Calculated density, maximum zone-centre phonon frequency without LO shift and minimum optical phonon frequency of crystals that contain silver

For 12 crystals that contain silver, the density, maximum zone-centre phonon frequency without LO shift and minimum optical phonon frequency are given in the following table. The values were obtained from calculations with PET-OMAD-S in UPET 0.3.1. The column of mean atomic mass was not produced by the calculations. It is simply worked out from the formula.

| crystal | structure | density (g/cm³) | mean atomic mass (u) | max. phonon at Γ, no LO shift (cm⁻¹) | min. optical phonon at Γ (cm⁻¹) |
|---|---|---|---|---|---|
| AgAu6 | C2/m | 18.11 | 184.2 | 143.56 | 58 |
| In3Ag3AuSb | Pmm2 | 9.76 | 123.3 | 150.03 | -33 |
| AgSn | P-3m1 | 8.78 | 113.3 | 150.66 | 17 |
| Ag2Au | CdI2 type | 13.68 | 137.6 | 161.16 | 59 |
| Ta2Ag | Fmmm | 15.11 | 156.6 | 163.43 | 62 |
| Ag3AuPd3Sb | Pmmm | 12.25 | 120.2 | 185.42 | 66 |
| ScCdAg2 | Heusler | 8.44 | 93.3 | 205.40 | 98 |
| Ag3Ir3W4Mo2 | Pm | 16.70 | 152.3 | 237.07 | 79 |
| AgMo | P4/nmm | 10.46 | 101.9 | 253.99 | 84 |
| Ag2PbPBr | Cmmm | 7.38 | 106.8 | 309.06 | -163 |
| Mg3Ag2P2S | P4/mmm | 4.52 | 47.8 | 366.40 | 41 |
| InAgO2 | R-3m | 7.20 | 63.7 | 593.52 | 80 |

The highest maximum zone-centre phonon frequency without LO shift in the table is found for InAgO2 (593.52 cm⁻¹), and the lowest maximum zone-centre phonon frequency without LO shift for AgAu6 (143.56 cm⁻¹). As a rule, crystals with a higher maximum zone-centre phonon frequency without LO shift are seen to have a lower mean atomic mass, although there are exceptions. An exception to this tendency is formed by Ag3Ir3W4Mo2 and AgSn. The maximum zone-centre phonon frequency without LO shift of Ag3Ir3W4Mo2 is higher (237.07 cm⁻¹ against 150.66 cm⁻¹), yet its mean atomic mass (152.3 u) is higher than that of AgSn (113.3 u). Another exception is seen when Ta2Ag is compared with In3Ag3AuSb. Although the maximum zone-centre phonon frequency without LO shift of Ta2Ag is higher (163.43 cm⁻¹ versus 150.03 cm⁻¹), the mean atomic mass of Ta2Ag is higher, with 156.6 u against 123.3 u. Imaginary phonon frequencies are reported in the table as negative values. It follows from such a value that the structure is unstable in its present form.